Calculated formation energy and volume per atom of crystals of three elements

Here are 10 crystals of three elements, each with its formation energy and volume per atom as calculated with MACE-MPA-0 in MACE.

| crystal | formation energy (eV/atom) | volume per atom (Å³) |
|---|---|---|
| AlGaTe5 (I-4) | -0.30 | 32.922 |
| Cs3TlCl6 (Fm-3m) | -1.60 | 40.285 |
| Hf3TiS8 (P-4m2) | -1.21 | 19.947 |
| Al4Ni5Cu (P4/mmm) | -0.54 | 11.876 |
| CoNi3Si8 (P4/mmm) | -0.40 | 13.306 |
| HfWB2 (Amm2) | -0.69 | 11.447 |
| EuFe2As2 (I4/mmm) | -0.59 | 16.608 |
| Rh3Pb2Se2 (R-3m) | -0.33 | 20.627 |
| TiWN2 (R-3m) | -0.90 | 9.861 |
| NaCu4O4 (P-3m1) | -0.66 | 12.491 |

The highest formation energy belongs to AlGaTe5 (-0.30 eV/atom), the lowest formation energy to Cs3TlCl6 (-1.60 eV/atom). Knowing the formation energy of a crystal in this table says little about its volume per atom.